Calculated formation energy and Fermi velocity of crystals that contain lutetium

We calculate the formation energy and Fermi velocity of 8 crystals that contain lutetium with LDA, using VASP 6.6.1, and collect the results in the table below.

```json
[
  {"crystal": "LuSe", "structure": "rock salt", "formation energy (eV/atom)": -1.741, "mean Fermi velocity (×10⁵ m/s)": 8.98},
  {"crystal": "LuSe", "structure": "NiAs type", "formation energy (eV/atom)": -1.694, "mean Fermi velocity (×10⁵ m/s)": 4.21},
  {"crystal": "LuSe", "structure": "zinc blende", "formation energy (eV/atom)": -1.229, "mean Fermi velocity (×10⁵ m/s)": 6.01},
  {"crystal": "LuSe", "structure": "wurtzite", "formation energy (eV/atom)": -1.164, "mean Fermi velocity (×10⁵ m/s)": 2.55},
  {"crystal": "LuPd2Sn", "structure": "Heusler", "formation energy (eV/atom)": -0.907, "mean Fermi velocity (×10⁵ m/s)": 5.60},
  {"crystal": "LuCoTeSe", "structure": "P3m1", "formation energy (eV/atom)": -0.840, "mean Fermi velocity (×10⁵ m/s)": 3.33},
  {"crystal": "LuY", "structure": "WC type", "formation energy (eV/atom)": 0.012, "mean Fermi velocity (×10⁵ m/s)": 3.05},
  {"crystal": "Lu2ScNb", "structure": "Pmm2", "formation energy (eV/atom)": 0.170, "mean Fermi velocity (×10⁵ m/s)": 2.39}
]
```

You can see a tendency for the formation energy to be lower where the Fermi velocity is higher. Compare LuCoTeSe and LuSe (wurtzite): the Fermi velocity is 3.33 ×10⁵ m/s for LuCoTeSe and 2.55 ×10⁵ m/s for LuSe (wurtzite), while the formation energy is -0.840 eV/atom and -1.164 eV/atom. So LuCoTeSe has the higher Fermi velocity but a higher formation energy. If you average the formation energy over the 5 crystals that contain selenium, you get -1.334 eV/atom. For the remaining crystals you get -0.242 eV/atom. Of all entries, Lu2ScNb shows the highest formation energy (0.170 eV/atom) and LuSe (rock salt) the lowest (-1.741 eV/atom).